In this example we computed the bulk modulus, formation energy and Young's modulus of 11 crystals that contain yttrium. Every calculation used PET-OMat-S and was run in UPET. Whether all of these crystals can be made was not something these calculations revealed. Some of them are found only on paper.

| crystal | bulk modulus (GPa) | formation energy (eV/atom) | Young's modulus (GPa) |
|---|---|---|---|
| Y4MgScRu2 (R-3m) | 68.87 | -0.0871 | 32.44 |
| CaYAl8 (Cmmm) | 62.32 | -0.2178 | 41.08 |
| YNi3 (Cu3Au type) | 117.87 | -0.2268 | 142.39 |
| Y3Ag4 (R-3) | 65.44 | -0.3264 | 57.54 |
| YZn (CsCl type) | 55.16 | -0.3733 | 81.97 |
| YSn3 (Cu3Au type) | 55.79 | -0.4460 | 42.84 |
| YCdGe (P6_3/mmc) | 64.60 | -0.4644 | 75.10 |
| Y2AgGe2 (P4/mbm) | 79.16 | -0.7315 | 115.58 |
| YZnSiN3 (Cc) | 151.38 | -1.0775 | 179.25 |
| LaYRh2As2 (Pmm2) | 107.22 | -1.0900 | 61.22 |
| Y2Sc2InN5 (R3m) | 166.61 | -1.4111 | 261.67 |

Of all the crystals, Y4MgScRu2 had the highest formation energy (-0.0871 eV/atom), while Y2Sc2InN5 had the lowest (-1.4111 eV/atom). Next we compared the Young's modulus with the formation energy. Crystals with a higher Young's modulus mostly had a lower formation energy, though not in every case. The trend did not hold for every pair. YNi3 had the higher Young's modulus (142.39 GPa against 61.22 GPa), yet its formation energy (-0.2268 eV/atom) was higher than that of LaYRh2As2 (-1.0900 eV/atom).